### Table of calculated lattice parameter c and density for crystals of space group Pmma

For 7 crystals of space group Pmma, the lattice parameter c and density were calculated with PBE+D3(BJ). The calculations were performed with VASP, and the results are collected in the table.

| crystal | c (Å) | density (g/cm³) |
|---|---|---|
| MgCl2 | 6.10 | 2.3 |
| S | 3.92 | 2.9 |
| MgZnO2 | 6.01 | 4.5 |
| WMoS4 | 5.46 | 6.5 |
| ReMoS4 | 5.44 | 6.7 |
| KHg3O2 | 5.81 | 7.0 |
| ReMoSe4 | 5.67 | 8.5 |

The lattice parameter c is largest for MgCl2 (6.10 Å) and smallest for S (3.92 Å). The lattice parameter c does not follow the density in any clear way for these crystals. When the crystals are divided according to whether they contain sulfur, the mean lattice parameter c is 4.94 Å for the 3 that do and 5.90 Å for those that do not.